# Computed densities of states near the Fermi level of crystals of space group P3m1

We calculated densities of states near the Fermi level for 9 crystals of space group P3m1. The method was LAK and the program was VASP. The results are collected in the table below. The atomic positions and cell shapes had already been relaxed with r2SCAN. The present calculations start from those structures. Unlike the other columns, the mean atomic mass was not computed. It is simply read off from the formula.

```
crystal   DOS within 0.2 eV of the Fermi level (states/eV per atom)  mean atomic mass (u)
PdPtAsI                                                       0.597                   126
PdPtPI                                                        0.785                   115
NbMoCN                                                        0.285                    54
PdPtSbI                                                       0.425                   138
PdPtBiI                                                       0.292                   159
VWCN                                                          0.537                    65
TaWMo2C4                                                      0.317                    76
VMoP2                                                         0.513                    52
ZrHfTiN3                                                      0.343                    60
```

- Put the density of states near the Fermi level column next to the mean atomic mass column and no pattern appears. In this set there is no clear link between them.
- In PdPtPI 0.785 states/eV per atom, PdPtAsI 0.597 states/eV per atom, PdPtSbI 0.425 states/eV per atom, PdPtBiI 0.292 states/eV per atom, a single element is swapped for the next member of its group. With each swap the density of states near the Fermi level goes down.
- For the density of states near the Fermi level, the two ends of the range are PdPtPI and NbMoCN. PdPtPI sits at the top with 0.785 states/eV per atom, and NbMoCN sits at the bottom with 0.285 states/eV per atom.

Not every crystal in this list is known to be makeable. Calculations like these do not settle that question, and some of the crystals exist only on paper.